Here 12 crystals with the cubic Laves structure are set out with their density and lattice parameter a. None of these figures is measured: each was computed with PBE in VASP.

```
crystal  density (g/cm³)  a (Å)
Li2Y                2.40   8.28
K2H                 0.87  10.64
ZnIn2               6.04   8.66
In2Fe               6.78   8.24
MoTe2               7.83   8.41
BaW2               12.35   8.16
Ni2Cu               8.52   6.55
K2Ta                4.55   9.11
Ta2Cr              12.28   7.65
Pt2Rh              16.64   7.33
SiGe2               4.96   7.74
CdGe2               6.59   8.04
```

- Crystals with a higher density tend, on the whole, to have a smaller lattice parameter a.
- Compare MoTe2 with SiGe2. The density of MoTe2 is higher (7.83 g/cm³ against 4.96 g/cm³), while its lattice parameter a is larger (8.41 Å against 7.74 Å).
- No crystal in the table exceeds the density of Pt2Rh, which is 16.64 g/cm³, and none falls below that of K2H, which is 0.87 g/cm³.